# The mean nearest-neighbour distance, formation energy and density of crystals that contain gallium, as calculated

For 14 crystals that contain gallium, the mean nearest-neighbour distance, formation energy and density were calculated with PET-OMat-S, using UPET, and are collected in the following table. The mean atomic mass in the table was not calculated but follows from the formula of each crystal.

\begin{tabular}{lrrrr}
\hline
crystal & mean nearest-neighbour distance (Å) & mean atomic mass (u) & formation energy (eV/atom) & density (g/cm³) \\
\hline
ScGaN2 (Pmc2\_1) & 2.004 & 35.7 & -1.06 & 4.5 \\
YScGa2N4 (Pm) & 2.022 & 41.2 & -1.00 & 4.9 \\
Sc2GaInN4 (Cm) & 2.177 & 41.3 & -0.87 & 5.9 \\
Al2GaAsN2 (P2\_1) & 2.022 & 37.8 & -0.70 & 4.4 \\
GaInCuAgSe4 (I-4) & 2.500 & 84.0 & -0.44 & 5.5 \\
ZnGa2GeN4 (I-42m) & 1.928 & 41.7 & -0.38 & 5.9 \\
Zr2GaFe3 (P6\_3/mmc) & 2.601 & 70.0 & -0.38 & 7.8 \\
AlGa3SbAsP2 (Amm2) & 2.440 & 61.8 & -0.34 & 4.4 \\
Al2Ga3Sb3AsP (Cm) & 2.517 & 73.4 & -0.24 & 4.6 \\
Ga3Ni9C (P4/mmm) & 2.248 & 57.6 & -0.23 & 8.5 \\
Zn2GaInNi4 (Pmmm) & 2.530 & 68.8 & -0.22 & 8.8 \\
GaIn7Sb7P (Cm) & 2.755 & 109.8 & -0.11 & 5.3 \\
Li4GaNi5 (P4/m) & 2.429 & 39.1 & -0.05 & 5.8 \\
GaCuSi (P-43m) & 2.467 & 53.8 & 0.10 & 5.5 \\
\hline
\end{tabular}

The mean nearest-neighbour distance is largest for GaIn7Sb7P (2.755 Å) and smallest for ZnGa2GeN4 (1.928 Å). A tendency can be seen for the mean atomic mass to be higher where the mean nearest-neighbour distance is larger. An exception is seen with Li4GaNi5 and ZnGa2GeN4: Li4GaNi5 has the larger mean nearest-neighbour distance (2.429 Å against 1.928 Å), yet its mean atomic mass (39.1 u) is lower than that of ZnGa2GeN4 (41.7 u).